## A table of minimum direct gaps for crystals of three elements

The following table collects minimum direct gaps for 7 crystals of three elements. These are calculated values, obtained with HSE06 using the unnamed plane-wave code. The crystal structures were relaxed beforehand with PBEsol, a different method from the one used for these values. Unlike the other columns, the mean atomic mass does not come from the calculations but from the formula of each crystal.

<table>
<tr><th>crystal</th><th>structure</th><th>minimum direct gap (eV)</th><th>mean atomic mass (u)</th></tr>
<tr><td>Y2ReO5</td><td>P4/n</td><td>2.0</td><td>55.5</td></tr>
<tr><td>LaNbS4</td><td>C2/c</td><td>1.1</td><td>60.0</td></tr>
<tr><td>MoTe3O12</td><td>P4/m</td><td>2.4</td><td>41.9</td></tr>
<tr><td>SiGeO4</td><td>Pmmm</td><td>5.1</td><td>27.5</td></tr>
<tr><td>B3Sb2P</td><td>P3m1</td><td>1.7</td><td>51.2</td></tr>
<tr><td>Sc3Al2N5</td><td>Immm</td><td>2.3</td><td>25.9</td></tr>
<tr><td>MgZn4S5</td><td>R3m</td><td>3.5</td><td>44.6</td></tr>
</table>

There is a tendency in the table for the mean atomic mass to be lower where the minimum direct gap is larger. An exception is MgZn4S5. Its minimum direct gap (3.5 eV) is larger than that of Sc3Al2N5 (2.3 eV), while its mean atomic mass (44.6 u) is higher than that of Sc3Al2N5 (25.9 u). The minimum direct gap ranges from 1.1 eV for LaNbS4 to 5.1 eV for SiGeO4.